Calculated band gaps of crystals of space group I-4

The table lists the band gaps of 6 crystals of space group I-4, calculated with GLLB-SC in GPAW 26.7.0. Structural relaxation was done separately, with PBE, before these calculations. The mean atomic mass is derived from the composition and does not depend on the calculations.

| crystal | mean atomic mass (u) | band gap (eV) |
|---|---|---|
| Hf5SiN8 | 74 | 3.40 |
| Ga2HgS4 | 67 | 2.79 |
| ZnIn2Se4 | 87 | 1.90 |
| Ga2HgSe4 | 94 | 1.72 |
| Ga2HgTe4 | 121 | 1.19 |
| Hg2GeSe4 | 113 | 0.99 |

In general, the mean atomic mass is lower where the band gap is larger. Hf5SiN8 does not follow this tendency: its band gap is larger than that of Ga2HgS4 (3.40 eV compared with 2.79 eV), yet its mean atomic mass is higher (74 u compared with 67 u). Among these crystals, the band gap is largest for Hf5SiN8, at 3.40 eV, and smallest for Hg2GeSe4, at 0.99 eV. A mean band gap of 1.54 eV is found for the 3 crystals that contain selenium, against 2.46 eV for the remaining ones. Along Ga2HgS4 2.79 eV, Ga2HgSe4 1.72 eV, Ga2HgTe4 1.19 eV, where a single element moves down its group, the band gap drops at each step.